This table holds calculated change in volume per atom and distance to the site's neighbours for 13 point defects in crystals that contain ruthenium. The calculations used r2SCAN and were run in VASP.

| crystal | crystal structure | defect | change in volume (%) | mean distance to neighbours (Å) |
|---|---|---|---|---|
| IrRu5 | P-6m2 | 20% Ag | 4.489 | 2.81 |
| Ti5NbRu6 | I4/mmm | 20% Hf | 2.574 | 2.73 |
| TiRuSi | Pnma | 25% Al | 1.724 | 2.65 |
| LaRu2P2 | I4/mmm | 10% Ag | 1.665 | 2.53 |
| TiTaRu2 | P4/mmm | Zr-doped, cell of 32 atoms | 1.248 | 2.73 |
| NiRuSi2 | Pmn2_1 | 12.5% Al | 0.952 | 2.51 |
| Ru4SiGe3 | R3 | Ga-doped, cell of 32 atoms | 0.402 | 2.52 |
| NbAlRu2 | P4/mmm | 25% Ga | 0.153 | 2.65 |
| Ru | hcp | 6.25% V | -0.185 | 2.67 |
| ScRu2 | P6_3/mmc | 25% Hf | -0.189 | 3.05 |
| TiRu | CsCl type | 6.25% Zn | -0.467 | 2.69 |
| Al4RhRu3 | Im-3m | Ni-doped, cell of 32 atoms | -0.608 | 2.57 |
| YRu2Si2 | I4/mmm | Zr-doped, cell of 25 atoms | -1.431 | 3.19 |

The change in volume per atom ranges from -1.431 % for Zr-doped YRu2Si2 to 4.489 % for IrRu5 with 20% Ag. For these crystals, the change in volume per atom and the distance to the site's neighbours appear unrelated.